# Lattice parameter a, Drude plasma energy and density of crystals of space group P3m1

The data cover 12 crystals of space group P3m1. For each one the table gives the lattice parameter a, Drude plasma energy and density. We calculated them with PBE+D3(BJ), using VASP 6.6.1.

| crystal | a (Å) | Drude plasma energy (eV) | density (g/cm³) |
|---|---|---|---|
| Sn2TeSeS2 | 3.7997 | 2.503 | 5.604 |
| ZrTeSe | 3.8008 | 2.252 | 6.229 |
| NbWSeS3 | 3.2589 | 2.319 | 6.729 |
| TiPtSe3S | 3.6040 | 1.775 | 7.030 |
| NbWSe2S2 | 3.2862 | 2.145 | 7.181 |
| NbMoTe2Se2 | 3.4564 | 1.583 | 7.414 |
| PdTeS | 3.8149 | 4.821 | 7.451 |
| Pd2Te2SeS | 3.8611 | 4.999 | 7.778 |
| PdTeSe | 3.9066 | 5.436 | 8.094 |
| TaMoTe2Se2 | 3.4582 | 1.585 | 8.384 |
| TaWTeSe3 | 3.3988 | 1.527 | 9.312 |
| PtTeS | 3.8376 | 3.110 | 9.765 |

- In most cases, the Drude plasma energy is higher where the lattice parameter a is larger. This is a tendency, not a rule.
- TaMoTe2Se2 is an exception. Its lattice parameter a is larger than that of NbWSeS3 (3.4582 Å against 3.2589 Å). Yet its Drude plasma energy is lower: 1.585 eV against 2.319 eV.
- The highest Drude plasma energy belongs to PdTeSe (5.436 eV). The lowest Drude plasma energy belongs to TaWTeSe3 (1.527 eV).
- A similar lattice parameter a does not mean a similar Drude plasma energy. Sn2TeSeS2 and PdTeS have 3.7997 Å and 3.8149 Å, but 2.503 eV and 4.821 eV.

Whether a crystal can be made is not shown by these calculations. Some entries are known only in theory.